Here we compare 11 point defects in crystals that contain titanium. For each one the table gives the change in volume per atom, density of states near the Fermi level and distance to the site's neighbours. The values come from r2SCAN calculations in VASP.

<table>
<tr><th>crystal</th><th>crystal structure</th><th>defect</th><th>change in volume (%)</th><th>DOS within 0.4 eV of the Fermi level (states/eV per atom)</th><th>mean distance to neighbours (Å)</th></tr>
<tr><td>TiWC2</td><td>R-3m</td><td>Cl-doped, cell of 52 atoms</td><td>2.733</td><td>0.3</td><td>2.4843</td></tr>
<tr><td>Ti2Cu</td><td>I4/mmm</td><td>Hf-doped, cell of 27 atoms</td><td>1.214</td><td>0.7</td><td>2.8706</td></tr>
<tr><td>TiAl</td><td>P4/mmm</td><td>6.25% B</td><td>-2.203</td><td>0.8</td><td>2.7294</td></tr>
<tr><td>Ti</td><td>hcp</td><td>La-doped, cell of 36 atoms</td><td>2.132</td><td>1.2</td><td>3.0248</td></tr>
<tr><td>ZrTiC2</td><td>R-3m</td><td>25% W</td><td>-0.597</td><td>0.2</td><td>2.1960</td></tr>
<tr><td>LaTi2BiO6</td><td>R32</td><td>N-doped, cell of 30 atoms</td><td>0.100</td><td>0.4</td><td>1.9501</td></tr>
<tr><td>Ti3Ta3Al2C4</td><td>P3m1</td><td>11.1% V</td><td>-0.859</td><td>0.4</td><td>2.0067</td></tr>
<tr><td>TiH2</td><td>I4/mmm</td><td>12.5% O</td><td>6.493</td><td>0.3</td><td>2.1353</td></tr>
<tr><td>TiVSi2</td><td>Pmmm</td><td>25% W</td><td>1.684</td><td>0.6</td><td>2.7376</td></tr>
<tr><td>Ti3Au</td><td>Pm-3n</td><td>Zn-doped, cell of 32 atoms</td><td>-0.282</td><td>1.0</td><td>2.8409</td></tr>
<tr><td>TiMo7</td><td>Cmmm</td><td>7.14% Nb</td><td>0.879</td><td>0.6</td><td>2.7525</td></tr>
</table>

N-doped LaTi2BiO6 shows the smallest distance to the site's neighbours, 1.9501 Å. La-doped Ti shows the largest, 3.0248 Å. Crystals with a larger distance to the site's neighbours mostly have a higher density of states near the Fermi level as well. An exception is ZrTiC2 with 25% W against N-doped LaTi2BiO6. Its distance to the site's neighbours is larger (2.1960 Å against 1.9501 Å), yet its density of states near the Fermi level is lower (0.2 states/eV per atom against 0.4 states/eV per atom). Another exception comes from Cl-doped TiWC2 and Ti3Ta3Al2C4 with 11.1% V. The distance to the site's neighbours of Cl-doped TiWC2 is 2.4843 Å, and that of Ti3Ta3Al2C4 with 11.1% V is 2.0067 Å. So Cl-doped TiWC2 has the larger distance to the site's neighbours. Still, its density of states near the Fermi level of 0.3 states/eV per atom is lower than the 0.4 states/eV per atom of Ti3Ta3Al2C4 with 11.1% V. The mean distance to the site's neighbours is 2.2290 Å for the 3 crystals that contain carbon and 2.6301 Å for all others.